# Table of distance to the site's neighbours, change in volume per atom and substitution energy: aluminium-doped crystals

The table lists distance to the site's neighbours, change in volume per atom and substitution energy for 12 aluminium-doped crystals, calculated with PET-OMAD-S in UPET.

```
crystal      crystal structure                      defect  mean distance to neighbours (Å)  change in volume (%)  substitution energy (eV)
MgHg4Te5                 I-4m2  Al-doped, cell of 30 atoms                             2.65                 -0.69                    -0.518
HgSn2Pb3Se6                P-1  Al-doped, cell of 36 atoms                             2.69                 -0.78                    -0.304
ZnCdTe2                   P3m1  Al-doped, cell of 36 atoms                             2.64                 -0.48                     0.155
Mo3Si5Ge                  Fmm2  Al-doped, cell of 27 atoms                             2.65                  0.58                     0.168
Ti2Sn                 P6_3/mmc  Al-doped, cell of 36 atoms                             2.85                 -0.69                     0.297
CaSi2                     R-3m  Al-doped, cell of 24 atoms                             2.40                  1.21                     0.319
Si5Ge3C2                   R3m  Al-doped, cell of 30 atoms                             2.37                 -0.11                     0.443
Si3Ge                     P3m1  Al-doped, cell of 36 atoms                             2.43                  0.85                     0.509
HfSiC2                     R3m  Al-doped, cell of 28 atoms                             2.10                  0.94                     0.585
Li4Ag2PbBi                 R3m  Al-doped, cell of 32 atoms                             2.85                  0.97                     1.022
MoSi3C4                   P3m1  Al-doped, cell of 32 atoms                             1.98                  1.22                     1.155
TiTa2Si2                P4/mbm  Al-doped, cell of 30 atoms                             2.63                  0.69                     1.219
```

Crystals with a larger change in volume per atom mostly have a higher substitution energy as well. Compare Al-doped CaSi2 with Al-doped TiTa2Si2. With 1.21 %, Al-doped CaSi2 has the larger change in volume per atom (against 0.69 %), yet its substitution energy of 0.319 eV is lower than the 1.219 eV of Al-doped TiTa2Si2.

Neutral defects only. The energies assume atoms are exchanged with the pure elements.